For this numerical experiment the change in volume per atom, distance to the site's neighbours and maximum gap near the Fermi level of 8 point defects in crystals that contain oxygen were calculated with vdW-DF-C09, using SIESTA 5.4.2, and the results are collected in the following table.

| crystal | crystal structure | defect | change in volume (%) | mean distance to neighbours (Å) | max. gap near the Fermi level (eV) |
|---|---|---|---|---|---|
| Pb3O4 | P4_2/mbc | Ga-doped, cell of 28 atoms | -4.277 | 2.052 | 1.0 |
| MgZnO2 | P4/mmm | 10% In | 3.366 | 2.203 | 1.3 |
| WO3 | P6/mmm | 11.1% Si | 0.384 | 1.824 | 0.3 |
| SnO2 | Pa-3 | Ta-doped, cell of 24 atoms | 0.861 | 2.015 | 0.7 |
| KLaTi2O6 | P4/mmm | 16.7% N | 2.171 | 1.940 | 1.1 |
| TiGeN2O | Cm | 8.33% C | 1.935 | 2.056 | 1.5 |
| GeO2 | rutile | 6.25% Pb | 2.978 | 2.120 | 0.5 |
| LaYTa2O8 | P2 | 12.5% Cl | 15.907 | 2.491 | 3.8 |

The distance to the site's neighbours spans a range from 1.824 Å for WO3 with 11.1% Si up to 2.491 Å for LaYTa2O8 with 12.5% Cl. The distance to the site's neighbours and the change in volume per atom broadly rise together: crystals whose distance to the site's neighbours is larger usually also have a larger change in volume per atom. An exception to the trend appears when Ga-doped Pb3O4 is compared with KLaTi2O6 with 16.7% N. The distance to the site's neighbours of Ga-doped Pb3O4, 2.052 Å, is larger than that of KLaTi2O6 with 16.7% N, 1.940 Å, and still its change in volume per atom is smaller, -4.277 % against 2.171 %.